Substitution energy, distance to the site's neighbours and change in volume per atom of silver-doped crystals

The following table summarizes the substitution energy, distance to the site's neighbours and change in volume per atom of 14 silver-doped crystals, as calculated with the unnamed plane-wave code at the r2SCAN+rVV10 level.

```json
[
  {"crystal": "RuSi", "crystal structure": "CsCl type", "defect": "Ag-doped, cell of 32 atoms", "substitution energy (eV)": 4.21, "mean distance to neighbours (Å)": 2.5934, "change in volume (%)": 1.609},
  {"crystal": "ZnSe", "crystal structure": "wurtzite", "defect": "Ag-doped, cell of 36 atoms", "substitution energy (eV)": 2.24, "mean distance to neighbours (Å)": 2.5707, "change in volume (%)": 0.691},
  {"crystal": "ZnO", "crystal structure": "rock salt", "defect": "Ag-doped, cell of 32 atoms", "substitution energy (eV)": 3.73, "mean distance to neighbours (Å)": 2.2756, "change in volume (%)": 1.890},
  {"crystal": "CuSn", "crystal structure": "NiAs type", "defect": "Ag-doped, cell of 32 atoms", "substitution energy (eV)": 0.38, "mean distance to neighbours (Å)": 2.7389, "change in volume (%)": 1.544},
  {"crystal": "MnAl2O4", "crystal structure": "spinel", "defect": "Ag-doped, cell of 56 atoms", "substitution energy (eV)": 4.74, "mean distance to neighbours (Å)": 2.1381, "change in volume (%)": 0.647},
  {"crystal": "ZnS", "crystal structure": "R3m", "defect": "Ag-doped, cell of 30 atoms", "substitution energy (eV)": 2.66, "mean distance to neighbours (Å)": 2.4670, "change in volume (%)": 0.934},
  {"crystal": "PbO", "crystal structure": "Pbcm", "defect": "Ag-doped, cell of 32 atoms", "substitution energy (eV)": 3.27, "mean distance to neighbours (Å)": 2.1955, "change in volume (%)": -0.492},
  {"crystal": "WO3", "crystal structure": "P6/mmm", "defect": "Ag-doped, cell of 24 atoms", "substitution energy (eV)": 13.57, "mean distance to neighbours (Å)": 1.9845, "change in volume (%)": 0.843},
  {"crystal": "Ni3PtSi4", "crystal structure": "Pm", "defect": "Ag-doped, cell of 32 atoms", "substitution energy (eV)": 2.68, "mean distance to neighbours (Å)": 2.5884, "change in volume (%)": 2.441},
  {"crystal": "TiAlCu2", "crystal structure": "Heusler", "defect": "Ag-doped, cell of 32 atoms", "substitution energy (eV)": 0.79, "mean distance to neighbours (Å)": 2.6664, "change in volume (%)": 1.471},
  {"crystal": "CdGeAs2", "crystal structure": "I-42d", "defect": "Ag-doped, cell of 40 atoms", "substitution energy (eV)": 1.12, "mean distance to neighbours (Å)": 2.5510, "change in volume (%)": -0.554},
  {"crystal": "ZnTe", "crystal structure": "wurtzite", "defect": "Ag-doped, cell of 36 atoms", "substitution energy (eV)": 1.46, "mean distance to neighbours (Å)": 2.7218, "change in volume (%)": 0.347},
  {"crystal": "PbTiO3", "crystal structure": "P4mm", "defect": "Ag-doped, cell of 40 atoms", "substitution energy (eV)": 11.81, "mean distance to neighbours (Å)": 2.0514, "change in volume (%)": 1.748},
  {"crystal": "SrNi2Ge", "crystal structure": "P6_3/mmc", "defect": "Ag-doped, cell of 32 atoms", "substitution energy (eV)": 0.74, "mean distance to neighbours (Å)": 2.5974, "change in volume (%)": 1.479}
]
```

Crystals with a higher substitution energy tend to have a smaller distance to the site's neighbours. This tendency does not hold for Ag-doped RuSi and Ag-doped ZnS. Although Ag-doped RuSi has the higher substitution energy of the two (4.21 eV against 2.66 eV), its distance to the site's neighbours, 2.5934 Å, is larger than that of Ag-doped ZnS, 2.4670 Å. The largest distance to the site's neighbours in the table is found for Ag-doped CuSn (2.7389 Å), and the smallest for Ag-doped WO3 (1.9845 Å). Averaged over the 5 crystals that contain oxygen, the distance to the site's neighbours is 2.1290 Å. For the rest of the table, the average is 2.6106 Å.